Band gaps computed for a set of crystals of space group Cm

For 7 crystals of space group Cm, the band gaps were calculated with HSE06@PBE using GPAW, and the results are given below. Before these calculations, the structures had been relaxed with r2SCAN. The mean atomic mass followed from the formula and was not part of the calculated results.

```
crystal    mean atomic mass (u)  band gap (eV)
HfAl2MoO8                    38           3.34
Al3B5N8                      15           4.68
AlGaSbP                      62           0.95
Al2GaBAs4                    54           0.93
Sn4Se5S3                     80           1.08
Al3InO6                      29           5.04
CaZn3O4                      38           3.03
```

Crystals with a higher mean atomic mass mostly had a smaller band gap. Sn4Se5S3 and Al2GaBAs4 did not follow this tendency. Sn4Se5S3 had the higher mean atomic mass of the two (80 u against 54 u), but its band gap of 1.08 eV was larger than the 0.93 eV of Al2GaBAs4. Al3InO6 had the largest band gap in the table (5.04 eV), and Al2GaBAs4 had the smallest band gap (0.93 eV). Averaged over the 3 crystals that contain oxygen, the band gap was 3.80 eV. For the remaining crystals the mean was 1.91 eV. Some of these crystals exist only on paper, and calculations of this kind did not establish whether all of them can be made.